A table of onsets of strong absorption for crystals of three elements

Calculated onsets of strong absorption are given for 18 crystals of three elements, using PBEsol as implemented in VASP 6.6.1. Mean atomic masses follow directly from the chemical formulae and were not computed.

```
crystal,onset of absorption above 10 per μm (eV),mean atomic mass (u)
Li3NbO4 (I-43m),4.500,22.22
ZnCN2 (R-3m),3.916,26.35
LiNbO3 (P4mm),3.688,29.57
CaHF (P4_222),3.661,20.03
CaHF (P-43m),3.646,20.03
ScB3N4 (P-43m),3.558,16.68
Ba3In2O6 (I4/mmm),3.490,67.06
LaInO3 (cubic perovskite),3.339,60.35
HfPbO3 (cubic perovskite),3.175,86.74
LaYO3 (cubic perovskite),2.859,55.16
Al2TeS2 (I4_1md),2.847,49.14
BaTiO3 (P4mm),2.723,46.64
AgNbO3 (P4mm),2.599,49.75
TiSnBr6 (Fm-3m),1.889,80.75
CaWS4 (I4_1/a),1.707,58.69
CaWSe4 (I4_1/a),1.331,89.97
VCuO3 (R-3),0.856,32.50
In6FeOs (Pmn2_1),0.720,116.87
```

Where the onset of strong absorption is higher, the mean atomic mass is usually lower. This does not hold for HfPbO3 and VCuO3: HfPbO3 has the higher onset of strong absorption (3.175 eV against 0.856 eV), but its mean atomic mass is higher (86.74 u against 32.50 u).

ScB3N4 and Ba3In2O6 have nearly equal onsets of strong absorption (3.558 eV and 3.490 eV) but clearly different mean atomic masses (16.68 u and 67.06 u). With 4.500 eV, the onset of strong absorption of Li3NbO4 is the highest in the set. At the other end, In6FeOs has 0.720 eV.